# Lattice parameter c, elastic constant C12, elastic constant C11 and elastic constant C44 of crystals with the wurtzite structure that contain nitrogen

The lattice parameter c, elastic constant C12, elastic constant C11 and elastic constant C44 given here for 8 crystals with the wurtzite structure that contain nitrogen were calculated, with PBEsol as the method and the unnamed code as the code.

```
crystal	c (Å)	C12 (GPa)	C11 (GPa)	C44 (GPa)
WN	6.3971	255.82	378.2	59.63
AcN	6.2221	87.61	110.9	27.19
TaN	6.0529	187.22	330.5	52.41
LaN	5.8106	105.42	132.2	36.78
InN	5.7141	107.17	214.8	47.88
GaN	5.1854	128.23	344.5	91.43
AlN	4.9836	136.43	378.7	111.06
BN	4.2033	139.47	948.7	333.04
```

As a rule, the elastic constant C11 tends to be higher where the elastic constant C44 is higher. Compare GaN and WN: GaN has a higher elastic constant C44, 91.43 GPa against 59.63 GPa, and still its elastic constant C11 of 344.5 GPa is lower than the 378.2 GPa of WN.